### Crystals that contain indium: volume per atom and density

The volume per atom and density shown here for 10 crystals that contain indium come from PET-OMAD-S calculations run in UPET. The mean atomic mass is not a calculated result but follows from the formula.

| crystal | structure | mean atomic mass (u) | volume per atom (Å³) | density (g/cm³) |
|---|---|---|---|---|
| In2Ag2Au | I4mm | 128.5 | 19.29 | 11.06 |
| TaInSe2 | P-6m2 | 113.4 | 22.88 | 8.23 |
| Zr2ZnInNi | Cmmm | 84.3 | 17.71 | 7.90 |
| Ga2InN3 | I4/mmm | 49.4 | 10.63 | 7.72 |
| Ga2InN3 | Cmc2_1 | 49.4 | 12.61 | 6.50 |
| In3AuAs2Se2 | P-4m2 | 106.2 | 27.71 | 6.36 |
| Ti2InC | P6_3/mmc | 55.6 | 14.66 | 6.30 |
| AlIn | Fd-3m | 70.9 | 21.28 | 5.53 |
| Sc5InN6 | Cmmm | 35.3 | 11.39 | 5.15 |
| GaInP2 | I-42d | 61.6 | 22.61 | 4.53 |

The largest volume per atom in the table belongs to In3AuAs2Se2 (27.71 Å³), the smallest to Ga2InN3 (I4/mmm) (10.63 Å³). Crystals with a higher mean atomic mass mostly have a larger volume per atom as well.

Compared with In3AuAs2Se2, In2Ag2Au has the higher mean atomic mass (128.5 u against 106.2 u), yet its volume per atom, at 19.29 Å³ against 27.71 Å³, is smaller. The comparison of Zr2ZnInNi with GaInP2 gives one more exception. Here Zr2ZnInNi shows the higher mean atomic mass, 84.3 u against 61.6 u, whereas its volume per atom of 17.71 Å³ is smaller than the value of 22.61 Å³ for GaInP2. Volume per atom averages 11.54 Å³ among the 3 crystals that contain nitrogen and 20.88 Å³ among the others.